## Crystals that contain arsenic compared by density and volume per atom

The table below lists the density and volume per atom of 9 crystals that contain arsenic. I calculate all values with TPSS in VASP 6.6.1.

| crystal | density (g/cm³) | volume per atom (Å³) |
|---|---|---|
| NbAs (I4_1md) | 7.878 | 17.69 |
| BaAgAs (P6_3/mmc) | 6.383 | 27.76 |
| GaIn3AsN3 (Amm2) | 6.266 | 17.59 |
| B3AsPN (Cm) | 4.013 | 10.51 |
| In5BAs4P2 (P1) | 4.995 | 26.22 |
| In4As3P (Pm) | 5.205 | 28.51 |
| GaIn3SbAs3 (Pmm2) | 5.383 | 29.33 |
| Ba2TaAsO6 (Fm-3m) | 7.238 | 14.37 |
| GaAlAs2 (P-4m2) | 4.399 | 23.27 |

GaIn3SbAs3 has the largest volume per atom in the table, 29.33 Å³, and B3AsPN the smallest, 10.51 Å³. I see no clear relation between the volume per atom and the density in this table. I use density equals mean atomic mass over volume per atom, with the mass in u, the volume in Å³ and a factor of 1.6605 to reach g/cm³. NbAs has a density of 7.878 g/cm³ and GaIn3AsN3 one of 6.266 g/cm³, although their volume per atom is almost the same (17.69 Å³ and 17.59 Å³). Averaged over the crystals that contain indium, 4 in all, the volume per atom is 25.41 Å³. For the rest it is 18.72 Å³.

This kind of calculation leaves open whether each of these crystals can be made, and a few of them exist only on paper.